Volume per atom, maximum zone-centre phonon frequency without LO shift and elastic constant C13 of crystals that contain oxygen

Calculations with CHGNet 0.3.0 in the chgnet package supply the volume per atom, maximum zone-centre phonon frequency without LO shift and elastic constant C13 of 14 crystals that contain oxygen, which the following table sets side by side. The mean atomic mass is simple arithmetic on the formula, not an output of the calculations.

```
crystal             volume per atom (Å³)  max. phonon at Γ, no LO shift (cm⁻¹)  mean atomic mass (u)  C13 (GPa)
Bi2TeO2 (I4/mmm)                  20.971                                326.32                   116      54.04
Bi2SeO2 (I4/mmm)                  19.225                                378.00                   106      51.20
Gd2O3 (P-3m1)                     14.504                                449.77                    72     109.35
TaInAg2O5 (P4mm)                  15.070                                819.19                    66      55.13
HfGeO4 (I-4m2)                    12.612                                668.79                    53     149.97
Hf2TiMoO8 (P-42m)                 10.852                                702.65                    52     160.64
Ba2NbFeO6 (P4/mmm)                14.017                                643.67                    52      82.98
LaZr2CuO6 (P4/mmm)                14.230                                728.43                    48      96.75
AlFe2BiO6 (R3)                    11.447                                641.94                    44      91.04
Ni3GeS4O (P-6m2)                  15.382                                910.80                    44      66.37
VInO3 (R3c)                       11.883                                555.26                    43     117.02
FeCuSO (P3m1)                     15.195                                311.54                    42      60.15
CrReO6 (P4/mmm)                   13.201                                725.73                    42      25.53
CsScMo2O8 (P-3m1)                 21.240                                931.98                    41       7.14
```

Hf2TiMoO8 has the highest elastic constant C13 in the table, 160.64 GPa, while CsScMo2O8 has the lowest, 7.14 GPa. Sort the crystals by elastic constant C13, and their volumes per atom mostly run the other way. With an elastic constant C13 of 66.37 GPa, Ni3GeS4O outranks CrReO6 at 25.53 GPa. Its volume per atom, however, comes out larger: 15.382 Å³ for Ni3GeS4O against 13.201 Å³ for CrReO6.